The table lists the band gap and net spin moment per atom of 8 crystals that contain rubidium, as calculated with LDA in CP2K 2026.2. Structures relaxed beforehand with r2SCAN were used. Unlike the other values, the mean atomic mass is obtained from the formula alone.

```json
[
  {"crystal": "RbMnF3", "structure": "cubic perovskite", "band gap (eV)": 2.5, "mean atomic mass (u)": 39, "net moment per atom (μB)": 0.000},
  {"crystal": "RbV2SbO6", "structure": "I-42m", "band gap (eV)": 0.0, "mean atomic mass (u)": 41, "net moment per atom (μB)": 0.051},
  {"crystal": "RbV2BiO6", "structure": "I-42m", "band gap (eV)": 0.0, "mean atomic mass (u)": 49, "net moment per atom (μB)": 0.062},
  {"crystal": "RbFeCl3", "structure": "P6_3/mmc", "band gap (eV)": 0.0, "mean atomic mass (u)": 50, "net moment per atom (μB)": 0.800},
  {"crystal": "RbNiCl3", "structure": "P6_3/mmc", "band gap (eV)": 0.8, "mean atomic mass (u)": 50, "net moment per atom (μB)": 0.400},
  {"crystal": "CsRbNi2Cl6", "structure": "P-6m2", "band gap (eV)": 0.8, "mean atomic mass (u)": 55, "net moment per atom (μB)": 0.400},
  {"crystal": "Rb2CuBr2Cl2", "structure": "Cmce", "band gap (eV)": 0.4, "mean atomic mass (u)": 66, "net moment per atom (μB)": 0.143},
  {"crystal": "RbVBr3", "structure": "P6_3/mmc", "band gap (eV)": 0.2, "mean atomic mass (u)": 75, "net moment per atom (μB)": 0.600}
]
```

The largest net spin moment per atom in the table is found for RbFeCl3 (0.800 μB), the smallest for RbMnF3 (0.000 μB). A tendency is seen for the mean atomic mass to be higher in crystals whose net spin moment per atom is larger. This does not hold for RbFeCl3 and Rb2CuBr2Cl2. The net spin moment per atom of RbFeCl3 is larger, 0.800 μB against 0.143 μB, while its mean atomic mass is lower, 50 u against 66 u. For the 4 crystals that contain chlorine, the net spin moment per atom averages 0.436 μB. The remaining crystals average 0.178 μB.

With LDA, band gaps are usually obtained smaller than those measured. Calculations of this kind do not establish that every crystal listed can be synthesised, and some are known only as hypothetical structures.